We calculated mean nearest-neighbour distance and minimum direct gap for 8 crystals that contain chlorine. The runs used AM05 in VASP. Results are in the table. Mean atomic mass is included for reference. It is derived from the formula alone.

\begin{tabular}{lrrrr}
\hline
crystal & structure & mean nearest-neighbour distance (Å) & minimum direct gap (eV) & mean atomic mass (u) \\
\hline
Li2ClF & P4/mmm & 2.318 & 6.583 & 17.1 \\
Cs2TiCl6 & Fm-3m & 2.652 & 2.287 & 58.5 \\
CuAgCl2 & R3m & 2.346 & 0.413 & 60.6 \\
Cs2SnCl6 & Fm-3m & 2.749 & 2.835 & 66.4 \\
Cs2YAgCl6 & Fm-3m & 2.863 & 4.204 & 67.5 \\
Ag2ClF & P4/mmm & 2.509 & 2.249 & 67.5 \\
Cs2HfCl6 & Fm-3m & 2.740 & 4.265 & 73.0 \\
TlCl & rock salt & 3.215 & 2.425 & 119.9 \\
\hline
\end{tabular}

The minimum direct gap does not follow the mean nearest-neighbour distance in any clear way in this set. Li2ClF has the largest minimum direct gap in the table, at 6.583 eV. CuAgCl2 has the smallest, at 0.413 eV. Li2ClF (2.318 Å) and CuAgCl2 (2.346 Å) are close in mean nearest-neighbour distance. Their minimum direct gap values, 6.583 eV and 0.413 eV, are well apart.